# Calculated band gap and effective electron mass of crystals of four elements

This table gives calculated values of band gap and effective electron mass for 14 crystals of four elements. The calculations were done with PBE in CP2K 2026.2. Before these calculations, the crystal structures were relaxed with a different method, LDA. It is worth knowing that PBE usually underestimates band gaps compared with measurements.

```
crystal      structure  band gap (eV)  electron mass (mₑ)
CaHfO2F2           R3m          5.641               3.680
Li4TeSeO6           P1          3.178               1.100
Na3Ta2SbO9       P-3m1          3.321               0.822
Li2TaNbO6          R-3          2.968               0.636
Sr3HfTi2O9       P-3m1          2.296               0.585
TaNbH2O6           R32          2.147               0.550
NaTaSeS          P-6m2          0.488               0.454
Y3GaInN5           R3m          1.262               0.427
K2TaNbO6           R3m          1.974               0.421
Sr2ZrHfS6         I4/m          0.969               0.351
Sc3GaIn2N6        C2/m          0.623               0.242
YGaBiN3           P3m1          0.564               0.150
Zn3Cd2Se2S3        R3m          1.223               0.130
GaIn2AsP2         Imm2          0.697               0.052
```

The effective electron mass ranges from 0.052 mₑ for GaIn2AsP2 up to 3.680 mₑ for CaHfO2F2. Broadly speaking, where the band gap is larger, the effective electron mass is larger as well.

Compared with NaTaSeS, Zn3Cd2Se2S3 has the larger band gap (1.223 eV against 0.488 eV), yet its effective electron mass of 0.130 mₑ is smaller than the 0.454 mₑ of NaTaSeS. The mean effective electron mass is 1.539 mₑ for the 3 crystals that contain hafnium, and 0.453 mₑ for those that do not.